### Calculated maximum zone-centre phonon frequency without LO shift and elastic constant C11 of crystals of space group P4/mmm

Listed: maximum zone-centre phonon frequency without LO shift and elastic constant C11 of 10 crystals of space group P4/mmm, computed with PET-OMat-S in UPET.

| crystal | max. phonon at Γ, no LO shift (cm⁻¹) | C11 (GPa) |
|---|---|---|
| Ge2SeS | 136.30 | 111.23 |
| Ta2CuRu | 171.44 | 227.83 |
| Cu3Ru | 240.71 | 241.92 |
| NbZn2Fe | 244.12 | 199.24 |
| MgCuAsBr | 254.02 | 45.11 |
| Nb3Co12W | 261.15 | 312.87 |
| Al4CuRh5 | 384.41 | 296.80 |
| Lu5Y2GaN8 | 564.14 | 323.71 |
| GaInCo6N2 | 651.06 | 319.98 |
| OsTcO6 | 809.55 | 369.58 |

Where the elastic constant C11 is higher, the maximum zone-centre phonon frequency without LO shift is usually higher as well. Against this trend, the maximum zone-centre phonon frequency without LO shift of Ta2CuRu (171.44 cm⁻¹) is lower than that of MgCuAsBr (254.02 cm⁻¹), even though the elastic constant C11 of Ta2CuRu (227.83 GPa) is higher than that of MgCuAsBr (45.11 GPa). The highest elastic constant C11 is found for OsTcO6 (369.58 GPa), the lowest for MgCuAsBr (45.11 GPa).